Calculated maximum atomic spin moment and density of states near the Fermi level of crystals that contain gold

Calculated values of maximum atomic spin moment and density of states near the Fermi level for 7 crystals that contain gold are collected in the table. All calculations used r2SCAN and were run in the unnamed plane-wave code. Before these calculations, the geometries were relaxed with PBE.

```
crystal      structure  max. spin moment of an atom (μB)  DOS within 0.2 eV of the Fermi level (states/eV per atom)
CoAu            P4/mmm                             2.118                                                        0.5
Co2Au3            R-3m                             2.119                                                        0.7
CuAuPtRu          Pmm2                             1.183                                                        0.8
Ni2AgAu           C2/m                             0.704                                                        0.9
Cr2FeAuO4         C2/m                             2.905                                                        0.1
Fe2Co2Au3Pt       P4mm                             3.288                                                        0.5
FeAu4             R-3m                             3.271                                                        0.5
```

Crystals with a larger maximum atomic spin moment tend to have a lower density of states near the Fermi level. One departure from this trend concerns Fe2Co2Au3Pt and Cr2FeAuO4. Although the maximum atomic spin moment of Fe2Co2Au3Pt is larger (3.288 μB versus 2.905 μB), its density of states near the Fermi level is higher (0.5 states/eV per atom versus 0.1 states/eV per atom).

Some of the crystals considered exist only on paper, and calculations of this kind cannot show whether all of them can be made.